Minimum direct gaps for crystals that contain potassium

Here we look at 11 crystals that contain potassium. Their minimum direct gaps were calculated with PBEsol, using Elk, and are collected in the table. The atomic positions and cell shapes come from an earlier relaxation with PBE. The mean atomic mass is taken from the formula, not computed in the calculations.

```
crystal	structure	minimum direct gap (eV)	mean atomic mass (u)
K2Sn2O3	R-3m	1.17	51.9
KCl	rock salt	4.93	37.3
CsKPdBr4	Pmmm	1.25	85.4
KNbO3	P4mm	2.42	36.0
KLiPdBr4	Pmmm	0.88	67.4
KBiO2	R-3m	1.65	70.0
KCdCl3	cubic perovskite	2.29	51.6
KF	rock salt	5.84	29.0
KNbO3	R3m	3.35	36.0
KMgSb	P4/nmm	1.19	61.7
KAgPdBr4	Pmmm	0.91	81.9
```

On the whole, the mean atomic mass decreases as the minimum direct gap increases. Check CsKPdBr4 and KLiPdBr4 for yourself. CsKPdBr4 has the larger minimum direct gap (1.25 eV, against 0.88 eV for KLiPdBr4), yet its mean atomic mass (85.4 u) is higher than that of KLiPdBr4 (67.4 u). Likewise, KBiO2 and K2Sn2O3 do not follow the tendency. For KBiO2 we find a minimum direct gap of 1.65 eV and a mean atomic mass of 70.0 u, for K2Sn2O3 a minimum direct gap of 1.17 eV and a mean atomic mass of 51.9 u. So KBiO2 has the larger minimum direct gap, while its mean atomic mass is higher. Looking down the minimum direct gap column, the largest value belongs to KF (5.84 eV) and the smallest to KLiPdBr4 (0.88 eV). Calculations of this kind do not tell us whether all of these crystals can be made. Some of them exist only on paper.